**Band gaps across crystals of space group R3m that contain sulfur**

Here we have 15 crystals of space group R3m that contain sulfur, and the table gives their band gaps as we calculate them with PBE in FLEUR. We take the crystal structures as relaxed beforehand with PBEsol, and compute everything here on top of them. We work out the mean atomic mass from the formula, so it isn't a result of the calculations.

```
crystal      mean atomic mass (u)  band gap (eV)
Zn4CdS5                        53          1.667
AuBiSeS                       129          0.000
Co3Ge2SeS                      62          0.000
Zn3Cd2Se2S3                    68          0.873
Hg2SeS                        128          0.000
ZnPbSeS                        96          0.000
Ga2CS                          46          0.874
Zn2TeS                         73          0.350
CdZnS2                         60          1.405
SnPbTeS                       121          0.161
Mg2Zn3Se2S3                    50          1.948
ScTlSeS                        90          0.617
Pb5Te2Se2S                    148          0.434
ZnBeS2                         35          2.840
MgCdS2                         50          1.967
```

- Group the 3 crystals that contain lead together, and their mean band gap comes to 0.198 eV. The rest come to 1.045 eV.
- If we compare any two crystals, the one with the larger band gap most often has the lower mean atomic mass.
- Take Pb5Te2Se2S and Co3Ge2SeS. The band gap of Pb5Te2Se2S is larger, 0.434 eV against 0.000 eV, but its mean atomic mass, 148 u, is higher than that of Co3Ge2SeS, 62 u.

The band gaps we calculate with PBE are usually smaller than the measured ones.